Calculations with PBEsol in Quantum ESPRESSO yield the density of states near the Fermi level and formation energy for 15 crystals of space group Pm. These values make up the table.

| crystal | DOS within 0.2 eV of the Fermi level (states/eV per atom) | formation energy (eV/atom) |
|---|---|---|
| Cr3Ru3P2 | 0.9 | −0.11 |
| Ni4SiSn3 | 0.3 | −0.29 |
| PdPtTe2Se2 | 0.4 | −0.35 |
| FeCoNi2B4 | 0.4 | −0.39 |
| ZrHfW2Si4 | 0.6 | −0.41 |
| Fe3NiB4 | 0.6 | −0.42 |
| ScVAlAs | 0.5 | −0.42 |
| NiPtMo2Si4 | 0.3 | −0.44 |
| Ni3PdSi3Ge | 0.3 | −0.51 |
| Co3PdSi3Ge | 0.3 | −0.52 |
| CoNi3Si3Ge | 0.3 | −0.54 |
| Al5CoNi2CuIr | 0.4 | −0.61 |
| Pt4Si3Ge | 0.2 | −0.67 |
| PdPt2IrSi4 | 0.2 | −0.74 |
| ZrTi3Si2Ge2 | 0.3 | −0.80 |

As a rule, a higher formation energy goes with a higher density of states near the Fermi level, though the rule need not hold for every pair. The tendency does not hold for Ni4SiSn3 and Fe3NiB4. Although the formation energy is higher for Ni4SiSn3, at −0.29 eV/atom compared with −0.42 eV/atom, its density of states near the Fermi level of 0.3 states/eV per atom is lower than the 0.6 states/eV per atom of Fe3NiB4. A further exception appears when NiPtMo2Si4 is compared with Al5CoNi2CuIr. Here NiPtMo2Si4 shows the higher formation energy (−0.44 eV/atom against −0.61 eV/atom). Yet its density of states near the Fermi level of 0.3 states/eV per atom is lower than the 0.4 states/eV per atom found for Al5CoNi2CuIr. The formation energy ranges from −0.80 eV/atom for ZrTi3Si2Ge2 to −0.11 eV/atom for Cr3Ru3P2.